We calculated the density of states near the Fermi level and Fermi velocity for 13 crystals of three elements with LDA in GPAW 26.7.0, and the results are listed below. A different method, PBE, was used earlier to relax the crystal structures. Unlike the other columns, the mean atomic mass is not calculated from the crystal structure but from the formula alone.

| crystal | structure | DOS within 0.2 eV of the Fermi level (states/eV per atom) | mean atomic mass (u) | mean Fermi velocity (×10⁵ m/s) |
|---|---|---|---|---|
| Si2GeC | R3m | 0.21 | 35.20 | 6.097 |
| Al2CuIr | P4/mmm | 0.29 | 77.43 | 6.524 |
| CuAuGe2 | P-3m1 | 0.35 | 101.44 | 9.914 |
| Hf2SiC | R-3m | 0.36 | 99.27 | 5.720 |
| TaMoN2 | P-3m1 | 0.40 | 76.23 | 6.056 |
| TaWN2 | P-3m1 | 0.41 | 98.20 | 6.016 |
| TaCrN2 | P-3m1 | 0.60 | 65.24 | 3.643 |
| Zr2ZnPt | P4mm | 0.63 | 110.73 | 4.072 |
| NiCuSe2 | P3m1 | 0.98 | 70.05 | 3.685 |
| Co2CuRu | P-6m2 | 1.02 | 70.62 | 3.173 |
| AlCo2Cu | P-6m2 | 1.32 | 52.10 | 2.027 |
| Co2NiIr | P3m1 | 1.38 | 92.19 | 2.448 |
| Nb2AlCo | F-43m | 1.72 | 67.93 | 2.047 |

Of all the crystals in the table, CuAuGe2 has the highest Fermi velocity, 9.914 ×10⁵ m/s, and AlCo2Cu has the lowest, 2.027 ×10⁵ m/s. The density of states near the Fermi level and the Fermi velocity tend to move in opposite directions: where the density of states near the Fermi level is higher, the Fermi velocity is mostly lower. Here is one case that does not fit: the density of states near the Fermi level is 0.35 states/eV per atom for CuAuGe2 and 0.21 states/eV per atom for Si2GeC, while the Fermi velocity is 9.914 ×10⁵ m/s for CuAuGe2 and 6.097 ×10⁵ m/s for Si2GeC, so CuAuGe2 has the higher Fermi velocity of the two. For TaCrN2 3.643 ×10⁵ m/s, TaMoN2 6.056 ×10⁵ m/s, TaWN2 6.016 ×10⁵ m/s, where one element moves down its group and the rest stays the same, the Fermi velocity does not follow a single direction. The crystals that contain cobalt, 4 in all, have a mean Fermi velocity of 2.424 ×10⁵ m/s, while the other crystals have a mean of 5.747 ×10⁵ m/s.